Calculated transverse speed of sound, minimum optical phonon frequency and Young's modulus of crystals of space group Cm that contain tellurium

Calculations with MACE-MPA-0+D3(BJ) in MACE 0.3.16 gave the transverse speed of sound, minimum optical phonon frequency and Young's modulus listed here for 6 crystals of space group Cm that contain tellurium.

| crystal | transverse speed of sound (km/s) | min. optical phonon at Γ (cm⁻¹) | Young's modulus (GPa) |
|---|---|---|---|
| ZnBeHgTe3 | 1.8 | 34 | 54.0 |
| MgCd2HgTe4 | 1.4 | 20 | 31.4 |
| InSb3Te4Se2 | 1.5 | 41 | 36.4 |
| MgBeCd2Te4 | 1.6 | 24 | 37.0 |
| MgZnHgTe3 | 1.6 | 31 | 39.7 |
| Ag2HgSiTe3Se | 1.2 | 18 | 27.2 |

The minimum optical phonon frequency is highest for InSb3Te4Se2 (41 cm⁻¹) and lowest for Ag2HgSiTe3Se (18 cm⁻¹). Crystals with a higher minimum optical phonon frequency mostly have a higher Young's modulus as well. Compare InSb3Te4Se2 and MgZnHgTe3: the minimum optical phonon frequency is 41 cm⁻¹ for InSb3Te4Se2 and 31 cm⁻¹ for MgZnHgTe3, while the Young's modulus is 36.4 GPa and 39.7 GPa. So the crystal with the higher minimum optical phonon frequency here has the lower Young's modulus.

Not all crystals listed here are known to be makeable, and calculations of this kind cannot show it. Some exist only on paper.